My calculations with GLLB-SC in GPAW gave the band gaps of the 14 crystals that contain germanium shown in the table. All structures were taken from an earlier relaxation with PBE. The mean atomic mass in the table is not a result of my calculations. It follows directly from the formula of each crystal.

```
crystal	structure	mean atomic mass (u)	band gap (eV)
GeC7	Amm2	19.6	1.57
Si4GeC5	I-4m2	24.5	2.53
HfSi2GeO8	Pmmm	36.3	3.91
ZrGeO4	I4_1/a	38.0	6.51
SrGeO3	R32	41.6	3.14
Zr3Ge3N8	R3	43.1	2.45
Ge2SnN4	Imma	45.7	1.24
Si3Ge2	C2/m	45.9	0.88
SiGeSn2N4	Pma2	49.3	1.58
Ge4Se5S3	C2	65.1	3.11
SiGe5	Imm2	65.2	0.40
GePbCl4	R-3m	70.3	5.18
Ru2SiGe	P2_1	75.7	0.15
GeSe2	I-42d	76.9	2.75
```

As far as this table shows, the band gap does not follow the mean atomic mass in any obvious way.